Computed values of density of states near the Fermi level and work function in films with (11-20) faces

This table covers 9 films with (11-20) faces. For each crystal it gives density of states near the Fermi level and work function. The values come from PBEsol calculations run in VASP. LDA was used for an earlier relaxation of the crystal structures.

```
crystal          crystal structure                     film  DOS within 0.2 eV of the Fermi level (states/eV per atom)  work function (eV)
GeSn(11-20)              NiAs type                    9.7 Å                                                      0.532               4.391
InTl3Pb2(11-20)                  –  10 Å, In at the surface                                                      0.496               3.881
TlPb(11-20)                      –  10 Å, Pb at the surface                                                      0.414               3.775
Co2Pd(11-20)             CdI2 type                    6.4 Å                                                      1.023               4.637
Tl3SnPb2(11-20)                  –  10 Å, Sn at the surface                                                      0.441               3.934
MoP(11-20)                 WC type                    6.4 Å                                                      0.741               4.596
Tl3CdPb2(11-20)                  –  10 Å, Cd at the surface                                                      0.591               3.898
TiWCN(11-20)                  P3m1                    8.6 Å                                                      0.669               4.245
TaNbC2(11-20)                P-6m2                   11.0 Å                                                      0.320               3.985
```

The density of states near the Fermi level is highest for Co2Pd(11-20) (1.023 states/eV per atom) and lowest for TaNbC2(11-20) (0.320 states/eV per atom). Sorting by work function gives a rough picture of the density of states near the Fermi level. Crystals with a larger work function mostly also have a higher density of states near the Fermi level. TaNbC2(11-20) and InTl3Pb2(11-20) are an example of an exception. Although the work function of TaNbC2(11-20) is larger, at 3.985 eV against 3.881 eV, its density of states near the Fermi level is lower, at 0.320 states/eV per atom against 0.496 states/eV per atom.